Here we list maximum atomic spin moment, volume per atom and formation energy for 11 crystals of three elements. The calculations used PBE+U and were run in VASP 6.6.1. The mean atomic mass is given by the formula of each crystal. It is not a result of the calculations.

```
crystal             max. spin moment of an atom (μB)  volume per atom (Å³)  formation energy (eV/atom)  mean atomic mass (u)
Cs3V2F9 (P6_3/mmc)                              1.89                 19.96                       -3.20                 47.97
ScMn4O8 (P6_3mc)                                4.51                 11.40                       -2.30                 30.21
Gd5AlGa2 (I4/mcm)                               7.12                 26.41                       -0.39                119.08
BaMn2F8 (I422)                                  3.84                 17.19                       -3.15                 36.29
Li3V6O13 (C2/m)                                 1.46                 11.09                       -2.42                 24.29
Rb4NiO3 (P-1)                                   1.61                 23.54                       -1.23                 56.07
Fe2ReO6 (P4_2/mnm)                              4.25                 10.97                       -1.82                 43.77
K2MnF5 (C2/m)                                   3.83                 16.20                       -2.98                 28.52
EuAl4Co (Pmma)                                  6.71                 18.32                       -0.42                 53.14
Gd3Mn2C6 (P6_3/m)                               6.91                 13.24                       -0.23                 59.43
SrEuP2 (P-62m)                                  6.72                 28.01                       -1.08                 75.38
```

The table shows a trend. Where the maximum atomic spin moment is larger, the formation energy is mostly higher. BaMn2F8 is an exception. Its maximum atomic spin moment is larger than that of Rb4NiO3 (3.84 μB against 1.61 μB). Yet its formation energy is lower: -3.15 eV/atom against -1.23 eV/atom. The 4 crystals that contain oxygen have a mean maximum atomic spin moment of 2.96 μB. The others have a mean of 5.29 μB.